Here you will find 10 point defects in crystals that contain bismuth, each with its defect formation energy, maximum shift of a host atom and outward shift of the neighbours as calculated in SevenNet at the SevenNet-0+D3(BJ) level.

| crystal | crystal structure | defect | defect formation energy (eV) | max. shift of a host atom (Å) | mean outward shift of neighbours (Å) |
|---|---|---|---|---|---|
| Bi2Te3 | R-3m | Bi-on-Te antisite (6-fold site), cell of 35 atoms | 1.4 | 0.029 | 0.007 |
| BiSbTe3 | Cm | Bi-on-Te antisite (site 2 of 9), cell of 40 atoms | 0.7 | 0.040 | 0.006 |
| Bi2SbTe3 | P3m1 | Sb-on-Bi antisite (site 4 of 4), cell of 36 atoms | 0.1 | 0.040 | -0.037 |
| Bi4Te3S3 | P2/m | Bi-on-Te antisite (6-fold site), cell of 30 atoms | 0.8 | 0.044 | 0.010 |
| BiSb3Te4Se2 | R3m | Bi-on-Se antisite (6-fold site), cell of 30 atoms | 0.9 | 0.099 | 0.096 |
| Bi2Sb2Te3Se3 | Pm | Se vacancy (next to 2 Bi and 4 Sb), cell of 29 atoms | 1.4 | 0.116 | 0.009 |
| Bi2Sb2Se3S3 | R3m | Sb-on-S antisite (site 2 of 3), cell of 30 atoms | 0.9 | 0.184 | 0.086 |
| SrBi2O6 | P-31m | O vacancy, cell of 26 atoms | 1.7 | 0.267 | 0.064 |
| BiSBr | Pnma | S vacancy, cell of 23 atoms | 1.7 | 0.618 | -0.169 |
| BiSCl | Pnma | S vacancy, cell of 23 atoms | 1.7 | 0.628 | -0.187 |

In general, where the maximum shift of a host atom is larger, the defect formation energy is higher too, with some exceptions. The Bi-on-Te antisite in Bi4Te3S3 does not fit this tendency. Its maximum shift of a host atom is larger than that of the Bi-on-Te antisite in Bi2Te3 (0.044 Å against 0.029 Å), yet its defect formation energy is lower (0.8 eV against 1.4 eV). Averaged over the 5 crystals that contain antimony, the defect formation energy is 0.8 eV. For the rest it is 1.5 eV.